Crystals that contain oxygen: minimum direct gaps

Listed are 10 crystals that contain oxygen and their minimum direct gaps. The calculations used HSE06@PBE and were carried out in GPAW. Before these calculations, the structures had been relaxed with PBEsol. The mean atomic mass is not a calculated result. It follows from the chemical formula.

```
crystal    structure  minimum direct gap (eV)  mean atomic mass (u)
RbYSeO          Pmm2                     1.66                  67.3
Na2Li2SeO        R3m                     2.59                  25.8
KNbO3            R3m                     4.83                  36.0
Zr3PbO4F6      Fm-3m                     5.06                  47.1
NbAlO4          P2/c                     5.38                  30.6
Cs2ZnS2O6       R-3m                     5.83                  44.7
NaLaO2          R-3m                     5.92                  48.5
LaLuO3        P2_1/m                     6.07                  72.4
Li3AsO4       Pmn2_1                     6.29                  20.0
ZrSiO4      I4_1/amd                     7.22                  30.6
```

ZrSiO4 has the largest minimum direct gap in the table, 7.22 eV. The smallest minimum direct gap belongs to RbYSeO, at 1.66 eV. The mean atomic mass and the minimum direct gap show no clear relation in this table.